**Films that contain palladium and their work function and density of states near the Fermi level**

The work function and density of states near the Fermi level were calculated for 19 films that contain palladium. The method is PBEsol. The program is VASP 6.6.1.

| crystal | crystal structure | film | work function (eV) | DOS within 0.2 eV of the Fermi level (states/eV per atom) |
|---|---|---|---|---|
| NaPd3(100) | I4/mmm | 3.9 Å | 3.41 | 1.04 |
| Ta8Pd(100) | – | 10 Å, Ta at the surface | 4.03 | 1.09 |
| V8Ag5Pd5(001) | – | 7 Å, Ag at the surface | 4.44 | 0.95 |
| Cu2Pd3(001) | – | 10 Å, Cu at the surface | 4.59 | 1.18 |
| AgAu3Pd(100) | – | 8 Å, Ag at the surface | 4.61 | 0.37 |
| CoPd(11-20) | R-3m | 5.3 Å | 4.64 | 1.24 |
| PdPtGe2(010) | – | 7 Å, Pd at the surface | 4.66 | 0.40 |
| Pd3PtTe4(10-10) | – | 7 Å, Te at the surface | 4.70 | 0.49 |
| Pd2As(10-10) | P-62m | 5.8 Å | 4.78 | 0.46 |
| Ni4PdPt2(11-20) | R3m | 6.6 Å | 4.87 | 1.72 |
| FePdSi4(11-20) | R-3m | 5.6 Å | 4.87 | 0.43 |
| PdPt4Si2Ge(010) | – | 12 Å, Pd at the surface | 4.88 | 0.32 |
| Co3Pd2PtO6(100) | C2/m | 14.7 Å | 4.93 | 0.44 |
| PdIr(11-20) | R-3m | 8.2 Å | 4.96 | 1.49 |
| PdAsSe(110) | – | 9 Å, Se at the surface | 5.08 | 0.44 |
| Ni3AuPd(100) | – | 7 Å, Au at the surface | 5.12 | 1.67 |
| AuPd(11-20) | – | 8 Å, Pd at the surface | 5.16 | 1.03 |
| Au4Pd(001) | C2/m | 12.0 Å | 5.16 | 0.38 |
| AuPd2(001) | Cmcm | 4.0 Å | 5.34 | 1.35 |

The density of states near the Fermi level ranges from 0.32 states/eV per atom for PdPt4Si2Ge(010) to 1.72 states/eV per atom for Ni4PdPt2(11-20). There is no clear link between the work function and the density of states near the Fermi level here.